## Summary: density of states near the Fermi level and volume per atom of crystals that contain aluminium

I calculated the density of states near the Fermi level and volume per atom of 18 crystals that contain aluminium with LDA, using VASP, and the values are collected below.

| crystal | structure | DOS within 0.2 eV of the Fermi level (states/eV per atom) | volume per atom (Å³) |
|---|---|---|---|
| Al3NiCu | P3m1 | 0.194 | 13.606 |
| AlAg | WC type | 0.236 | 15.753 |
| Al3Ni2 | P-3m1 | 0.259 | 13.154 |
| Al3CoCu | P3m1 | 0.267 | 13.492 |
| Al3CuAg | P3m1 | 0.275 | 15.594 |
| NbAl5Rh4 | P4/mmm | 0.301 | 13.553 |
| La2AlFeO6 | P4/mmm | 0.317 | 10.477 |
| ZnAl | P4/mmm | 0.378 | 15.321 |
| BeAl | WC type | 0.391 | 12.384 |
| Al6CuIrMo | I4mm | 0.408 | 16.584 |
| AlCo2W | P4/mmm | 0.453 | 11.661 |
| TiAl2Ni | P4/mmm | 0.502 | 13.345 |
| LaScTiAlO6 | R3 | 0.503 | 11.018 |
| Al2CoPt | Heusler | 0.626 | 12.629 |
| ZrAl | P4/mmm | 0.747 | 18.374 |
| TaMnAlRu | F-43m | 0.921 | 13.472 |
| Nb3AlCuMo3 | Pmm2 | 1.054 | 15.296 |
| SmAlGe | I4_1md | 3.647 | 21.297 |

At the top of the range in volume per atom is SmAlGe with 21.297 Å³, at the bottom La2AlFeO6 with 10.477 Å³. There is no clear pattern connecting the volume per atom with the density of states near the Fermi level in these data.